Computed electron affinity, band gap, surface energy and mean nearest-neighbour distance for films that contain indium

This entry gives the calculated electron affinity, band gap, surface energy and mean nearest-neighbour distance for 6 films that contain indium, obtained with PBEsol in GPAW 26.7.0.

```json
[
  {"crystal": "Al2In3As2P3(010)", "crystal structure": "Cm", "film": "6.1 Å", "electron affinity (eV)": 4.823, "band gap (eV)": 0.449, "surface energy (J/m²)": 0.766, "mean nearest-neighbour distance (Å)": 2.430},
  {"crystal": "InAs(110)", "crystal structure": "zinc blende", "film": "12.9 Å", "electron affinity (eV)": 4.301, "band gap (eV)": 0.562, "surface energy (J/m²)": 0.557, "mean nearest-neighbour distance (Å)": 2.618},
  {"crystal": "GaInAs2(010)", "crystal structure": "Cm", "film": "10.4 Å", "electron affinity (eV)": 4.164, "band gap (eV)": 0.745, "surface energy (J/m²)": 0.593, "mean nearest-neighbour distance (Å)": 2.500},
  {"crystal": "YScInN3(110)", "crystal structure": "I4mm", "film": "9.3 Å", "electron affinity (eV)": 2.848, "band gap (eV)": 0.890, "surface energy (J/m²)": 0.980, "mean nearest-neighbour distance (Å)": 2.234},
  {"crystal": "In3As2P(100)", "crystal structure": "I-4m2", "film": "4.3 Å", "electron affinity (eV)": 3.658, "band gap (eV)": 1.480, "surface energy (J/m²)": 0.497, "mean nearest-neighbour distance (Å)": 2.539},
  {"crystal": "In2SbP(11-20)", "crystal structure": "P3m1", "film": "4.4 Å", "electron affinity (eV)": 3.702, "band gap (eV)": 1.556, "surface energy (J/m²)": 0.381, "mean nearest-neighbour distance (Å)": 2.558}
]
```

The table shows a tendency for the band gap to be smaller when the electron affinity is larger. Compared with YScInN3(110), In2SbP(11-20) has a larger electron affinity (3.702 eV against 2.848 eV) and still a band gap that is larger (1.556 eV against 0.890 eV). No crystal here exceeds In2SbP(11-20) in band gap (1.556 eV), and none falls below Al2In3As2P3(010) (0.449 eV).